### Computed distance to the site's neighbours and density of states near the Fermi level of selected point defects in crystals that contain silicon

The table below lists the distance to the site's neighbours and density of states near the Fermi level of 12 point defects in crystals that contain silicon. All values were calculated with PBE in VASP.

```
crystal   crystal structure                      defect  mean distance to neighbours (Å)  DOS within 0.4 eV of the Fermi level (states/eV per atom)
PtSi                   Pnma                    6.25% Sb                            2.792                                                       0.28
SiC                      Cm  Ga-doped, cell of 30 atoms                            2.010                                                       0.07
LaPt2Si2             P4/nmm                      25% Pd                            2.511                                                       0.49
Zr3HfSi8               C222                     16.7% W                            2.940                                                       0.30
BaIn4Si3             P4/mmm                    16.7% Ge                            3.004                                                       0.48
Ta2Si          antifluorite   B-doped, cell of 24 atoms                            2.480                                                       0.62
SiSn2Pb                Pmm2                    12.5% In                            2.859                                                       0.25
TiNbSi4                F222                    16.7% Zr                            2.900                                                       0.28
PdPtSi2              Pmn2_1  Ni-doped, cell of 32 atoms                            2.623                                                       0.29
TiSi                   Pnma                    12.5% Sc                            2.687                                                       0.46
SiGe2Sn                  Pm                    16.7% As                            2.582                                                       0.20
SrAg2Si2             I4/mmm  Ge-doped, cell of 25 atoms                            2.411                                                       0.31
```

Knowing the distance to the site's neighbours of a crystal in this set tells one little about its density of states near the Fermi level. The distance to the site's neighbours is largest for BaIn4Si3 with 16.7% Ge (3.004 Å) and smallest for Ga-doped SiC (2.010 Å).